For 11 crystals that contain magnesium I ran G0W0@PBE calculations in VASP 6.6.1 to get the band gaps. The values are in the table. I used structures relaxed beforehand with PBEsol. I took the mean atomic mass from the formula, not from the calculations.

```
crystal            structure  band gap (eV)  mean atomic mass (u)
Mg3FeS8                  R-3          1.075                 32.10
Mg2Hg2SeS3              Fmm2          1.683                 78.12
CaMg2As2               P-3m1          2.011                 47.71
MgScS2I                I-4m2          3.789                 52.06
RbMgH3      cubic perovskite          4.341                 22.56
MgZnGe2O6                 R3          5.068                 33.09
Mg3ZnO4                 Pmmm          5.256                 25.29
Mg2As2O7                C2/m          5.883                 28.22
MgCl2                   Pnnm          7.606                 31.74
MgCO3                   R-3c          8.392                 16.86
K2MgZnF6               Fm-3m          9.831                 28.19
```

I get the smallest band gap for Mg3FeS8 (1.075 eV) and the largest band gap for K2MgZnF6 (9.831 eV). As a rough rule, a larger band gap comes with a lower mean atomic mass in these crystals. One exception is MgCl2: its band gap is larger than that of RbMgH3 (7.606 eV against 4.341 eV), yet its mean atomic mass is higher (31.74 u against 22.56 u). Taking only the 3 crystals that contain sulfur, I get a mean band gap of 2.182 eV. The others give 6.048 eV.